For 9 point defects in crystals that contain nitrogen, the table gives the maximum atomic spin moment and gap between filled and empty levels as calculated with PBE+D3(BJ) in SIESTA. The geometries come from an earlier relaxation with PBEsol.

| crystal | crystal structure | defect | max. spin moment of an atom (μB) | gap between filled and empty levels (eV) |
|---|---|---|---|---|
| LiH2N | I-4 | 25% C | 0.669 | 1.25 |
| Si2GeN4 | Pm | C-doped, cell of 28 atoms | 0.540 | 0.58 |
| AlGa5N6 | P31m | Ga vacancy (site 1 of 2), cell of 35 atoms | 0.657 | 0.14 |
| Al2GaN3 | P3m1 | Al vacancy (site 1 of 2), cell of 23 atoms | 0.613 | 0.12 |
| InN | zinc blende | In vacancy, cell of 31 atoms | 0.644 | 0.00 |
| Sr3GaN3 | P6_3/m | Sr vacancy, cell of 27 atoms | 0.427 | 0.00 |
| GaAl3N4 | P-43m | Si-doped, cell of 32 atoms | 0.361 | 0.00 |
| InAlN2 | R3m | Pb-doped, cell of 28 atoms | 0.199 | 0.00 |
| AlN | wurtzite | Ge-doped, −0.5% biaxial strain in the (0001) plane, cell of 36 atoms | 0.203 | 0.00 |

The gap between filled and empty levels and the maximum atomic spin moment tend to rise together. Compare C-doped Si2GeN4 with the In vacancy in InN: the gap between filled and empty levels is 0.58 eV and 0.00 eV, so C-doped Si2GeN4 has the larger gap between filled and empty levels. The maximum atomic spin moment of C-doped Si2GeN4 (0.540 μB) is nevertheless smaller than that of the In vacancy in InN (0.644 μB). In the table, LiH2N with 25% C has the largest maximum atomic spin moment, at 0.669 μB, and Pb-doped InAlN2 has the smallest maximum atomic spin moment, at 0.199 μB.